Below are the change in volume per atom and distance to the site's neighbours of 10 point defects in crystals that contain gallium. They come from PBEsol calculations in the unnamed code.

```
crystal	crystal structure	defect	change in volume (%)	mean distance to neighbours (Å)
AlGa7P8	P-4m2	6.25% C	-3.2	2.01
GaIn6P7	R3m	16.7% Ge	-2.1	2.42
GaN	rock salt	6.25% Co	-1.1	2.05
GaAs	zinc blende	Cu-doped, cell of 32 atoms	-1.0	2.34
AlGa3PN3	Cm	8.33% Zn	-0.9	2.11
Ga3AlAs4	P-4m2	Si-doped, +1% biaxial strain in the (001) plane, cell of 32 atoms	-0.3	2.40
Sc5GaN6	C2/m	Sn-doped, cell of 24 atoms	0.4	2.22
Al2Ga4Sb5As	P3m1	Te-doped, cell of 48 atoms	0.7	2.75
GaAlAs2	R3m	Sn-doped, cell of 28 atoms	2.5	2.63
Ga4FeCo3	P4/mmm	Hg-doped, cell of 32 atoms	3.4	2.64
```

Distance to the site's neighbours and change in volume per atom mostly rise together. A larger distance to the site's neighbours usually comes with a larger change in volume per atom. An exception is GaIn6P7 with 16.7% Ge. Its distance to the site's neighbours of 2.42 Å is larger than the 2.11 Å of AlGa3PN3 with 8.33% Zn. Its change in volume per atom of -2.1 % is smaller than the -0.9 % of AlGa3PN3 with 8.33% Zn. For distance to the site's neighbours, Te-doped Al2Ga4Sb5As stands at the top with 2.75 Å. AlGa7P8 with 6.25% C stands at the bottom with 2.01 Å.